# Table of maximum gap near the Fermi level and maximum atomic spin moment for point defects in crystals that contain oxygen

Each of the 9 point defects in crystals that contain oxygen below is given with its maximum gap near the Fermi level and maximum atomic spin moment. These were calculated with HISS in the unnamed plane-wave code. All calculations start from structures relaxed with HSE06.

| crystal | crystal structure | defect | max. gap near the Fermi level (eV) | max. spin moment of an atom (μB) |
|---|---|---|---|---|
| Y2Si2O7 | P2_1/m | B-doped, cell of 44 atoms | 4.49 | 0.4 |
| Si2N2O | Cmc2_1 | Cd-doped, cell of 40 atoms | 4.09 | 0.6 |
| NbAlO4 | C2/m | Sn-doped, cell of 36 atoms | 3.94 | 0.5 |
| HfO2 | Pca2_1 | 12.5% H | 3.93 | 0.1 |
| CaAl2O4 | P2_1/m | Hg-doped, cell of 56 atoms | 3.87 | 0.3 |
| BiFeO3 | R3c | P-doped, cell of 40 atoms | 3.70 | 4.2 |
| MgTi2O5 | Cmcm | P-doped, cell of 48 atoms | 2.79 | 0.5 |
| SrCa4O5 | C2/m | P-doped, cell of 30 atoms | 1.99 | 0.6 |
| AlCuO2 | P6_3/mmc | Se-doped, cell of 32 atoms | 1.73 | 0.4 |

At 4.49 eV, the maximum gap near the Fermi level of B-doped Y2Si2O7 is the largest here. The maximum gap near the Fermi level of Se-doped AlCuO2, 1.73 eV, is the smallest. The maximum atomic spin moment and the maximum gap near the Fermi level show no clear relation here.